Below are 16 point defects in crystals that contain germanium. For each one the maximum gap near the Fermi level and defect formation energy were calculated with rev-vdW-DF2, using VASP 6.6.1.

| crystal | crystal structure | defect | max. gap near the Fermi level (eV) | defect formation energy (eV) |
|---|---|---|---|---|
| GeSnO2 | P4/nmm | O vacancy (next to 4 Ge), cell of 31 atoms | 0.26 | 4.2 |
| SiGeO4 | P-4m2 | O vacancy (next to 2 Ge), cell of 23 atoms | 1.52 | 3.3 |
| Sc2Ge2Te5 | P-3m1 | Ge-on-Te antisite (next to 3 Sc), cell of 36 atoms | 0.30 | 3.1 |
| GeBi2Sb2Te7 | P3m1 | Sb vacancy (site 1 of 2), cell of 35 atoms | 0.38 | 2.1 |
| GeBiSbTe4 | R3m | Bi vacancy, cell of 27 atoms | 0.57 | 1.9 |
| Ge2Bi2Te5 | P-3m1 | Ge interstitial, cell of 37 atoms | 0.49 | 1.8 |
| GeSb2Se4 | R3m | Se-on-Sb antisite (site 1 of 2), cell of 28 atoms | 0.29 | 1.3 |
| Ge2Sb2Te5 | P-3m1 | Sb vacancy, cell of 35 atoms | 0.48 | 1.2 |
| GeSb2S4 | R3m | H interstitial, cell of 29 atoms | 0.23 | 0.5 |
| GeSnTeS | R3m | Ge-on-Sn antisite, cell of 28 atoms | 0.42 | 0.5 |
| Ge4TeSe2S | Pm | Te-on-Se antisite (site 2 of 2), cell of 32 atoms | 0.60 | 0.4 |
| GeSb2Te4 | R3m | Ge-on-Sb antisite (site 1 of 2), cell of 28 atoms | 0.23 | 0.0 |
| GeBi2Te4 | R-3m | O interstitial, cell of 29 atoms | 0.62 | -0.7 |
| GeSb2Te2Se2 | R3m | Li interstitial, cell of 29 atoms | 0.30 | -1.0 |
| Ge2As2Te5 | P-3m1 | F interstitial, cell of 37 atoms | 0.29 | -1.8 |
| ScGe2SbTe5 | P3m1 | Sc-on-Ge antisite (site 2 of 2), cell of 36 atoms | 0.46 | -1.9 |

Sort the crystals by defect formation energy. The maximum gap near the Fermi level then rises and falls without a clear trend. On average, the defect formation energy is 0.5 eV for the crystals that contain tellurium, of which there are 12. It is 2.3 eV for the rest.

The defect energies are for neutral defects. Atoms that are added or removed are exchanged with the pure elements.